Crystals that contain selenium compared by band gaps

Here are 14 crystals that contain selenium. Their band gaps were calculated with r2SCAN+D3(BJ) in GPAW 26.7.0. Geometries come from an earlier relaxation with PBE+D3(BJ). Mean atomic masses are from the formulas, not from the runs.

| crystal | band gap (eV) | mean atomic mass (u) |
|---|---|---|
| SiSe2 (Pa-3) | 0.000 | 62 |
| Ga2SeS (P-3m1) | 1.659 | 63 |
| CaSe2 (I4/mmm) | 0.433 | 66 |
| Cu2TeSe2S2 (Fmm2) | 0.000 | 68 |
| ZnSe2 (CdI2 type) | 0.000 | 74 |
| Ga8Te4SeS3 (P3m1) | 0.344 | 78 |
| Ga3InSe4 (P3m1) | 1.002 | 80 |
| Ga2TeSe (P-6m2) | 0.561 | 87 |
| GeSn2Se6 (C2/m) | 0.274 | 87 |
| In4Se3S (Pm) | 0.784 | 91 |
| GaSbTeSe2 (R3m) | 0.000 | 95 |
| InSe (P-6m2) | 0.696 | 97 |
| BiSe3 (P4/mmm) | 0.000 | 111 |
| Bi6Te5Se (P3m1) | 0.153 | 164 |

The band gap says little about the mean atomic mass here. Mean band gap: 0.827 eV for the 3 crystals that contain indium, 0.311 eV for the others.